Below are 10 crystals of space group Cm that contain sulfur. For each, the volume per atom and effective electron mass are given. The values come from r2SCAN calculations in VASP.

```json
[
  {"crystal": "Al3InS6", "volume per atom (Å³)": 20.18, "electron mass (mₑ)": 0.56},
  {"crystal": "K2Na2H4SeS3", "volume per atom (Å³)": 21.00, "electron mass (mₑ)": 0.37},
  {"crystal": "Zn4Be2Cd3Hg3S12", "volume per atom (Å³)": 21.51, "electron mass (mₑ)": 0.17},
  {"crystal": "Mg5SeS4", "volume per atom (Å³)": 23.25, "electron mass (mₑ)": 0.26},
  {"crystal": "Li2HgSnSe3S", "volume per atom (Å³)": 25.32, "electron mass (mₑ)": 0.18},
  {"crystal": "Ge2Bi2S5", "volume per atom (Å³)": 25.43, "electron mass (mₑ)": 0.34},
  {"crystal": "MgZnHg6Se2S6", "volume per atom (Å³)": 25.64, "electron mass (mₑ)": 0.05},
  {"crystal": "Mg4TeSe2S", "volume per atom (Å³)": 26.88, "electron mass (mₑ)": 0.23},
  {"crystal": "Cd2SeS", "volume per atom (Å³)": 27.15, "electron mass (mₑ)": 0.12},
  {"crystal": "In2Se2S", "volume per atom (Å³)": 28.90, "electron mass (mₑ)": 0.16}
]
```

The volume per atom and the effective electron mass tend to move in opposite directions. A larger volume per atom usually comes with a smaller effective electron mass. An exception: Ge2Bi2S5 has a larger volume per atom than Zn4Be2Cd3Hg3S12 (25.43 Å³ against 21.51 Å³). Its effective electron mass is larger all the same (0.34 mₑ against 0.17 mₑ). Ge2Bi2S5 and MgZnHg6Se2S6 have nearly the same volume per atom: 25.43 Å³ and 25.64 Å³. Their effective electron mass differs clearly: 0.34 mₑ and 0.05 mₑ.